The Debye temperature, shear modulus and mean nearest-neighbour distance of crystals of three elements from calculation

Collected below are the Debye temperature, shear modulus and mean nearest-neighbour distance of 12 crystals of three elements, obtained from PET-OMat-S calculations carried out with UPET 0.3.1.

```
crystal           elastic Debye temperature (K)  shear modulus (GPa)  mean nearest-neighbour distance (Å)
Fe3CoB4 (Pc)                                721               132.65                               1.9675
Cd2Co2N (Cmmm)                              238                24.67                               2.1670
MgIr3N (Pm-3m)                              322                78.90                               2.2218
VSn3S8 (R-3m)                               282                23.39                               2.4886
NbNi6Mo (P2_1/m)                            448                88.33                               2.5041
CdSnP2 (I-42d)                              281                29.45                               2.5608
Zr2FeCu3 (R-3m)                             315                42.98                               2.6104
W3Si5Ge (Fmm2)                              529               151.43                               2.6117
Na6MnCl8 (Fm-3m)                            271                12.20                               2.7088
TaNbBi2 (Cm)                                188                31.55                               2.8819
K6InAs3 (P2_1/m)                            129                 4.39                               3.0909
La2ZnAg (P4/mmm)                            194                21.23                               3.2629
```

The Debye temperature ranges from 129 K for K6InAs3 to 721 K for Fe3CoB4. The table shows a general tendency for the Debye temperature to rise with the shear modulus, even if individual crystals depart from it. The tendency is not without exceptions. Thus TaNbBi2 has a higher shear modulus than VSn3S8 (31.55 GPa against 23.39 GPa), yet its Debye temperature is lower: 188 K compared with 282 K.